For 12 single layers, the net spin moment per atom and work function were calculated with PBEsol, using VASP 6.6.1, and the results are collected in the following table. All structures were first relaxed with PBE, and the calculations were then performed on them.

```
crystal	net moment per atom (μB)	work function (eV)
CdNi3O4	0.395	4.66
CdNiO2	0.365	4.73
NiO	0.522	5.04
VSe2	0.237	5.07
FeSbSe4	0.261	5.10
VWSe4	0.123	5.41
TaNb2VS8	0.112	5.46
ZrHfVSe6	0.128	5.54
Hf2VSe6	0.129	5.54
Zr2VSe6	0.127	5.54
VMoS4	0.088	5.94
MgCuCl4	0.166	6.83
```

On the whole, the crystals with the larger work function are those with the smaller net spin moment per atom. MgCuCl4 and TaNb2VS8 form an exception: with work function values of 6.83 eV and 5.46 eV, the net spin moment per atom of MgCuCl4 (0.166 μB) is larger than that of TaNb2VS8 (0.112 μB). NiO (work function 5.04 eV, net spin moment per atom 0.522 μB) and FeSbSe4 (work function 5.10 eV, net spin moment per atom 0.261 μB) agree closely in the first property and differ clearly in the second. A mean work function of 4.81 eV is found for the 3 crystals that contain oxygen, compared with 5.60 eV for the rest. MgCuCl4 shows the largest work function in the table (6.83 eV), while the smallest belongs to CdNi3O4 (4.66 eV).